**Computed Young's modulus, elastic constant C13 and maximum zone-centre phonon frequency without LO shift for a set of crystals of space group P-6m2**

This section turns to 13 crystals of space group P-6m2, whose Young's modulus, elastic constant C13 and maximum zone-centre phonon frequency without LO shift were computed with PBEsol as implemented in the unnamed plane-wave code and are listed in the table that follows.

\begin{tabular}{lrrr}
\hline
crystal & Young's modulus (GPa) & C13 (GPa) & max. phonon at Γ, no LO shift (cm⁻¹) \\
\hline
Sr2Au2AsP & 99.5 & 30.02 & 200 \\
TiGa2Ag & 146.9 & 80.96 & 277 \\
Ni2SbAs & 127.6 & 106.28 & 290 \\
TiAl2Cu & 183.2 & 75.97 & 339 \\
Ta4NbP5 & 323.2 & 168.17 & 409 \\
Ti3MoN4 & 472.5 & 113.77 & 596 \\
MgBe3 & 171.1 & 26.59 & 615 \\
Ta2NbN3 & 604.1 & 156.08 & 629 \\
TaV2N3 & 626.8 & 147.12 & 662 \\
Y2AgAuO4 & 82.2 & 91.54 & 668 \\
TiRuWC & 292.2 & 174.13 & 684 \\
TaW2C3 & 587.7 & 170.97 & 723 \\
WMo2C3 & 652.0 & 183.33 & 724 \\
\hline
\end{tabular}

Within this set, WMo2C3 has the highest elastic constant C13, at 183.33 GPa, whereas MgBe3 has the lowest elastic constant C13, at 26.59 GPa. There is a general tendency for the elastic constant C13 to increase along with the Young's modulus: a higher Young's modulus usually goes together with a higher elastic constant C13. The comparison between MgBe3 and Y2AgAuO4 does not fit this picture. The Young's modulus of MgBe3 is 171.1 GPa, higher than the 82.2 GPa of Y2AgAuO4, but the elastic constant C13 of MgBe3 is lower, at 26.59 GPa compared with 91.54 GPa. Taken as a group, the 3 crystals that contain carbon show a mean elastic constant C13 of 176.14 GPa, compared with 99.65 GPa for the others.